**The volume per atom, bulk modulus and shear modulus of crystals of three elements from calculation**

This table holds calculated volume per atom, bulk modulus and shear modulus for 8 crystals of three elements. The calculations used MACE-MPA-0 and were run in MACE 0.3.16.

| crystal | structure | volume per atom (Å³) | bulk modulus (GPa) | shear modulus (GPa) |
|---|---|---|---|---|
| Pd4Te3S5 | R3 | 20.40 | 60.7 | 15 |
| BaSr5O6 | P-62m | 18.24 | 72.9 | 39 |
| AlNiCu2 | R3m | 12.32 | 133.7 | 52 |
| Ni2CuSn | Cmcm | 13.28 | 145.4 | 54 |
| NbMnSi2 | P2_1 | 14.40 | 148.1 | 71 |
| VAlCo2 | Heusler | 11.87 | 199.0 | 50 |
| NbCrO4 | Cmmm | 11.34 | 210.3 | 90 |
| TiTaCo6 | P4/mmm | 11.93 | 210.9 | 97 |

In this set, TiTaCo6 has the highest bulk modulus and Pd4Te3S5 the lowest bulk modulus, with values of 210.9 GPa and 60.7 GPa. The bulk modulus and the shear modulus tend to move together in this set: crystals with a higher bulk modulus usually have a higher shear modulus. The tendency does not hold for VAlCo2 and Ni2CuSn. With 199.0 GPa against 145.4 GPa, VAlCo2 has the higher bulk modulus, but its shear modulus, 50 GPa, is lower than that of Ni2CuSn, 54 GPa.